**Computed effective electron mass and band gap for crystals that contain selenium**

Calculations with LAK, carried out in VASP 6.6.1, provide the effective electron mass and band gap of the 12 crystals that contain selenium listed in the table below. The crystal structures used in these calculations had previously been relaxed with rev-vdW-DF2.

```
crystal             electron mass (mₑ)  band gap (eV)
SnSe (Cmcm)                      0.212           0.56
SnSe (Pnma)                      0.217           0.99
CdPSe3 (R-3)                     0.230           2.00
Pb4TeSe2S (Pm)                   0.365           0.77
GePbSeS (Pm)                     0.450           0.57
HfSn2Se3S3 (P3m1)                0.475           0.84
B2SeC (R3m)                      0.520           1.05
WMo3Se8 (P-6m2)                  0.586           1.02
Pb3SeO6 (Cmcm)                   0.619           2.22
Zr3Hf2Se3S7 (P3m1)               0.721           0.88
B2SeC (P3m1)                     0.965           1.12
ZrSn2Se6 (C2/m)                  1.265           0.46
```

For the crystals considered here, the band gap and the effective electron mass vary largely independently of each other. A mean band gap of 0.71 eV is found for the 4 crystals that contain tin, compared with 1.20 eV for the rest of the table. The largest band gap in the table belongs to Pb3SeO6, at 2.22 eV, while the smallest is that of ZrSn2Se6, at 0.46 eV.